Calculated distance to the site's neighbours and change in volume per atom: point defects in crystals that contain vanadium

Here you find 8 point defects in crystals that contain vanadium. For each of them, the distance to the site's neighbours and change in volume per atom were calculated with PBE in VASP, and the table shows the results.

```
crystal  crystal structure                                         defect  mean distance to neighbours (Å)  change in volume (%)
TaVO5                 Pmm2                                           5% N                             1.65                 0.121
VWC2                  Pmm2                                          25% B                             2.19                 2.495
VAlFe2                Immm  25% Zn, +2% biaxial strain in the (110) plane                             2.54                 2.532
TaVC                  P3m1                     Cl-doped, cell of 27 atoms                             2.31                 2.678
KSrVO4                Pnma                     Pb-doped, cell of 28 atoms                             2.66                 0.691
VCoSi         half-Heusler                                       12.5% Ti                             2.40                 1.009
V6SnSb                Pm-3                     Ge-doped, cell of 32 atoms                             2.69                -1.416
VCrO4                 Cmcm                                         25% Mo                             1.80                 2.169
```

The largest change in volume per atom in the table belongs to Cl-doped TaVC and the smallest change in volume per atom to Ge-doped V6SnSb. If you sort the crystals by distance to the site's neighbours, the change in volume per atom column shows no clear pattern. Compare Pb-doped KSrVO4 and Ge-doped V6SnSb. Their distance to the site's neighbours is almost equal, at 2.66 Å and 2.69 Å, while the change in volume per atom is 0.691 % for Pb-doped KSrVO4 and -1.416 % for Ge-doped V6SnSb.